Calculated Young's modulus and formation energy of crystals of space group Pnma

For 16 crystals of space group Pnma, the Young's modulus and formation energy were calculated with r2SCAN using the unnamed code, and the results are collected in the table below. Unlike the other columns, the mean atomic mass requires no calculation, as it is fixed by the formula.

| crystal | Young's modulus (GPa) | mean atomic mass (u) | formation energy (eV/atom) |
|---|---|---|---|
| NaMgF3 | 117.13 | 20.86 | -3.512 |
| Sc2O3 | 212.74 | 27.58 | -3.721 |
| YScO3 | 230.01 | 36.37 | -3.868 |
| CrP | 356.63 | 41.48 | -0.432 |
| NiSi | 234.30 | 43.39 | -0.477 |
| Y2O3 | 192.96 | 45.16 | -3.786 |
| GdScO3 | 227.72 | 50.04 | -3.808 |
| Al2Ru | 241.01 | 51.68 | -0.677 |
| BaZrS3 | 77.04 | 64.95 | -2.166 |
| PdSi | 184.17 | 67.25 | -0.515 |
| PdGe | 138.58 | 89.53 | -0.424 |
| BaZrSe3 | 66.18 | 93.09 | -1.952 |
| BaZrTe3 | 49.32 | 122.27 | -1.480 |
| TlAgSe | 36.00 | 130.41 | -0.313 |
| IrGe | 185.51 | 132.43 | -0.331 |
| TlAgTe | 31.61 | 146.62 | -0.262 |

Of the crystals listed, CrP has the highest Young's modulus (356.63 GPa) and TlAgTe the lowest (31.61 GPa). Crystals with a higher mean atomic mass generally have a lower Young's modulus, although the trend is not without exceptions. Al2Ru and NaMgF3 go against this tendency. Al2Ru has the higher mean atomic mass (51.68 u against 20.86 u), yet its Young's modulus is higher (241.01 GPa against 117.13 GPa).